Computed electron affinity and band gap of films with (11-20) faces that contain nitrogen

Calculations with SIESTA at the PBEsol level supply the electron affinity and band gap of the 15 films with (11-20) faces that contain nitrogen assembled in the table. The structures had been optimised beforehand with PBE, a different method from that of the present calculations.

| crystal | crystal structure | film | electron affinity (eV) | band gap (eV) |
|---|---|---|---|---|
| Ga3AlN4(11-20) | P3m1 | 8.0 Å | 3.886 | 1.828 |
| ScGaN2(11-20) | P3m1 | 5.1 Å | 2.693 | 1.517 |
| Al5P3N2(11-20) | R3m | 3.6 Å | 3.535 | 1.960 |
| YAl3N4(11-20) | P3m1 | 8.2 Å | 2.220 | 2.234 |
| GaAlN2(11-20) | P3m1 | 6.3 Å | 3.642 | 2.212 |
| YAl2InN4(11-20) | P3m1 | 5.1 Å | 3.289 | 0.807 |
| MgZrN2(11-20) | R-3m | 9.7 Å | 2.350 | 1.308 |
| Ga2PN(11-20) | P3m1 | 5.3 Å | 4.399 | 0.981 |
| ZnSnN2(11-20) | R3m | 5.1 Å | 4.880 | 0.207 |
| In4P3N(11-20) | R3m | 4.1 Å | 3.698 | 1.662 |
| Al2PN(11-20) | R3m | 3.4 Å | 3.110 | 2.711 |
| HgSnPN(11-20) | P3m1 | 7.9 Å | 4.329 | 0.708 |
| BN(11-20) | wurtzite | 11.5 Å | 2.833 | 3.936 |
| AlGaAsN(11-20) | P3m1 | 5.4 Å | 4.634 | 0.459 |
| ZnSiN2(11-20) | P3m1 | 4.6 Å | 4.469 | 1.187 |

At one end of the range of band gaps stands BN(11-20) with 3.936 eV, at the other ZnSnN2(11-20) with 0.207 eV. The data suggest that the band gap is generally smaller in crystals whose electron affinity is larger. One pair that goes against it is GaAlN2(11-20) and MgZrN2(11-20). Although GaAlN2(11-20) has the larger electron affinity, 3.642 eV compared with 2.350 eV, its band gap of 2.212 eV is larger than the 1.308 eV of MgZrN2(11-20).